The minimum optical phonon frequency, maximum zone-centre phonon frequency without LO shift and volume per atom of crystals that contain magnesium from calculation

Table 1 lists the minimum optical phonon frequency, maximum zone-centre phonon frequency without LO shift and volume per atom of 9 crystals that contain magnesium. I calculated all values with PET-OMat-S+D3(BJ) in UPET 0.3.1.

| crystal | min. optical phonon at Γ (cm⁻¹) | max. phonon at Γ, no LO shift (cm⁻¹) | volume per atom (Å³) |
|---|---|---|---|
| Mg3As2 (Pn-3m) | -61.46 | 360 | 22.993 |
| MgMn2O8 (P-3m1) | -61.40 | 1013 | 14.093 |
| CsNaMgSe2 (P-4m2) | -56.75 | 264 | 31.615 |
| Mg3CdTe4 (P-43m) | 33.42 | 272 | 33.420 |
| Na2MgSe2 (Ibam) | 42.33 | 367 | 24.408 |
| MgCdSeS (P3m1) | 46.51 | 339 | 25.475 |
| RbMgSb (P4/nmm) | 63.02 | 261 | 32.863 |
| MgVO3 (Cmcm) | 76.86 | 966 | 14.248 |
| MgSnN2 (P3m1) | 127.24 | 646 | 14.081 |

I observe a general tendency for the volume per atom to be smaller in crystals whose maximum zone-centre phonon frequency without LO shift is higher, with some exceptions. I find a departure from this tendency in MgMn2O8 and MgSnN2. The maximum zone-centre phonon frequency without LO shift is 1013 cm⁻¹ for MgMn2O8 and 646 cm⁻¹ for MgSnN2, so it is higher for MgMn2O8, yet the volume per atom of MgMn2O8, 14.093 Å³, is larger than the 14.081 Å³ of MgSnN2. The calculated volume per atom is smallest for MgSnN2, with 14.081 Å³, and largest for Mg3CdTe4, with 33.420 Å³.

Some of the phonon frequencies in the table are negative. These denote imaginary frequencies, and they show that the corresponding structure is not stable in this form.